For 17 crystals that contain aluminium, the band gap and effective hole mass were computed with PBE, using VASP. The results are given in the table.

```
crystal           structure  band gap (eV)  hole mass (mₑ)
Al3In2Sb4As            Imm2            0.3           0.071
GaAlSb2              Pmn2_1            0.4           0.075
Al2In3As4P             Imm2            0.4           0.096
Al4SbAs2P             P-42m            0.6           0.220
Al6GaAs6P              Imm2            1.4           0.251
AlInS3                 C2/m            0.9           0.357
Al2In3P5               Imm2            1.2           0.421
AlGaIn2Te2S2             C2            0.5           0.437
Y2Sc4AlGa3In2N12         C2            1.8           0.479
YScAl2Ga2N6            Pmm2            1.5           0.483
AlAuSe2            P6_3/mmc            0.9           0.515
Al5GaN6                P3m1            3.3           0.767
La2YAl3O9              Cmmm            3.2           0.867
CsAlSO                 Imma            3.0           0.888
AlGa2InO6             P-3m1            2.0           1.620
AlGaIn2O6             P-6m2            1.6           1.918
YAlO3                  C2/m            4.0           2.268
```

The effective hole mass is largest for YAlO3 (2.268 mₑ) and smallest for Al3In2Sb4As (0.071 mₑ). The band gap and the effective hole mass tend to go together in this table: a larger band gap usually comes with a larger effective hole mass. The trend does not hold for Al5GaN6 and AlGaIn2O6. The band gap is 3.3 eV for Al5GaN6 and 1.6 eV for AlGaIn2O6, while the effective hole mass is 0.767 mₑ and 1.918 mₑ respectively, so the effective hole mass of Al5GaN6 is smaller. The 5 crystals that contain oxygen have a mean effective hole mass of 1.512 mₑ, compared with 0.348 mₑ for the others.